Films that contain indium: ionisation energy, electron affinity and band gap

Each row of the table is one of 6 films that contain indium, and the columns give the ionisation energy, electron affinity and band gap. All values come from calculations with rVV10, run in VASP 6.6.1. The geometries were not relaxed with the method used for the values here, but with PBE.

| crystal | crystal structure | film | ionisation energy (eV) | electron affinity (eV) | band gap (eV) |
|---|---|---|---|---|---|
| In5As3P2(11-20) | R3m | 8.6 Å | 5.114 | 4.3 | 0.81 |
| YSc2In2N5(110) | C2/m | 9.4 Å | 4.218 | 3.6 | 0.57 |
| AlInP2(11-20) | R3m | 16.2 Å | 5.478 | 4.2 | 1.26 |
| Al2GaInN4(100) | I-4 | 11.5 Å | 4.964 | 4.6 | 0.34 |
| In2SeS2(100) | C2 | 19.8 Å | 6.041 | 5.7 | 0.35 |
| YScInN3(010) | Imm2 | 9.5 Å | 4.131 | 2.9 | 1.27 |

Crystals with a higher ionisation energy mostly have a larger electron affinity as well, though not in every case. AlInP2(11-20) and Al2GaInN4(100) go against this tendency. The ionisation energy of AlInP2(11-20) (5.478 eV) is higher than that of Al2GaInN4(100) (4.964 eV), yet its electron affinity (4.2 eV) is smaller than the electron affinity of Al2GaInN4(100) (4.6 eV). Of all crystals in the table, In2SeS2(100) has the largest electron affinity (5.7 eV) and YScInN3(010) the smallest (2.9 eV).